### Crystals that contain arsenic: onset of strong absorption and volume per atom

For 9 crystals that contain arsenic, onset of strong absorption and volume per atom were calculated with r2SCAN using VASP 6.6.1. The results are listed below.

```
crystal       structure  onset of absorption above 10 per μm (eV)  volume per atom (Å³)
Ba3As2S8          P-3m1                                       3.4                 27.04
Ba3AsPS8           P3m1                                       3.5                 26.47
AlAs           wurtzite                                       3.3                 22.87
Mg4ZnHgAs4         P3m1                                       1.7                 20.84
Al2AsN               Cm                                       3.1                 15.73
BaSrAs2O6            Cm                                       2.5                 15.00
BAs         zinc blende                                       3.6                 13.71
B2AsP             P-4m2                                       3.6                 12.63
CuAsN2            I-42d                                       2.0                 11.15
```

In this table, volume per atom and onset of strong absorption show no clear relation.